Calculated density and volume per atom for crystals of two elements

Listed below are 9 crystals of two elements. Their density and volume per atom were calculated in GPAW with LDA. Unlike the other columns, mean atomic mass follows directly from the formula.

| crystal | structure | mean atomic mass (u) | density (g/cm³) | volume per atom (Å³) |
|---|---|---|---|---|
| Ca2As | I4/mmm | 51.69 | 3.4 | 25.2 |
| Fe3Si | Cu3Au type | 48.91 | 7.8 | 10.4 |
| Ge9Sn | Cm | 77.24 | 5.5 | 23.4 |
| Pd3Pt | Cu3Au type | 128.59 | 15.0 | 14.3 |
| SiGe3 | C2/m | 61.49 | 4.7 | 21.6 |
| ZrAl2 | cubic Laves | 48.40 | 4.8 | 16.9 |
| GaS | P-6m2 | 50.89 | 4.1 | 20.8 |
| AlAg | CsCl type | 67.43 | 7.1 | 15.7 |
| Rh2P | antifluorite | 78.93 | 9.6 | 13.6 |

Volume per atom ranges from 10.4 Å³ for Fe3Si to 25.2 Å³ for Ca2As. Where density is higher, volume per atom is mostly smaller.

Ge9Sn and GaS go against this. Ge9Sn has the higher density (5.5 g/cm³ against 4.1 g/cm³) but a larger volume per atom (23.4 Å³ against 20.8 Å³). The mean atomic mass explains the higher density of Ge9Sn relative to GaS: 77.24 u versus 50.89 u, enough to outweigh its larger volume per atom. As LDA typically gives slightly smaller volumes than measured, the densities are slightly high.